# Table of density and volume per atom for crystals that contain phosphorus

Calculated values of density and volume per atom for 12 crystals that contain phosphorus follow. Method: r2SCAN. Program: the unnamed code. Unlike the other columns, the mean atomic mass comes from the formula alone.

```
crystal,structure,mean atomic mass (u),density (g/cm³),volume per atom (Å³)
YAlPt2P,P4/nmm,107.40,10.0,17.85
In6SbAs3P2,Pm,91.45,5.3,28.58
Al2In2As3P,Fmm2,67.42,4.5,24.82
Al2In2As3P,P1,67.42,4.5,24.83
In6PN5,P31m,65.83,6.4,16.97
LiTaGaP3,Ama2,58.42,5.9,16.43
Al2In2AsP3,Cm,56.43,4.0,23.53
Al2AsP,F-43m,39.96,3.1,21.69
Si3P4,Fd-3m,29.74,2.9,17.07
B4AsP3,Cm,26.39,3.6,12.15
MgVPO6,Cm,22.47,3.2,11.76
B4PN3,P3m1,14.53,3.3,7.22
```

Volume per atom and mean atomic mass tend to rise together: a larger volume per atom mostly means a higher mean atomic mass. Al2AsP is an exception: its volume per atom is larger than that of In6PN5 (21.69 Å³ against 16.97 Å³), yet its mean atomic mass is lower (39.96 u against 65.83 u).